**Table of formation energy and lattice parameter a for crystals of space group Pm-3n**

The formation energy and lattice parameter a given here for 13 crystals of space group Pm-3n come from PBE calculations in GPAW. Mean atomic masses follow from the formulas, not from the calculations.

| crystal | mean atomic mass (u) | formation energy (eV/atom) | a (Å) |
|---|---|---|---|
| Ti3Sb | 66.34 | −0.381 | 5.21 |
| V3Sb | 68.65 | −0.225 | 4.93 |
| Mo3Si | 78.98 | −0.322 | 4.90 |
| Ti3Ir | 83.96 | −0.557 | 5.01 |
| Ti3Pt | 84.67 | −0.629 | 5.04 |
| Ti3Hg | 86.05 | −0.111 | 5.20 |
| Mo3Ge | 90.12 | −0.160 | 4.96 |
| Nb3In | 98.38 | 0.007 | 5.32 |
| AgMo3 | 98.93 | 0.380 | 5.04 |
| IrMo3 | 120.02 | −0.106 | 4.99 |
| PtMo3 | 120.73 | −0.102 | 5.01 |
| Nb3Pb | 121.48 | 0.090 | 5.36 |
| GaRe3 | 157.09 | 0.281 | 4.92 |

In this table, the lattice parameter a does not follow the formation energy in any clear way. Crystals that contain molybdenum (5 in the table) average 4.98 Å in lattice parameter a, the remaining ones 5.12 Å.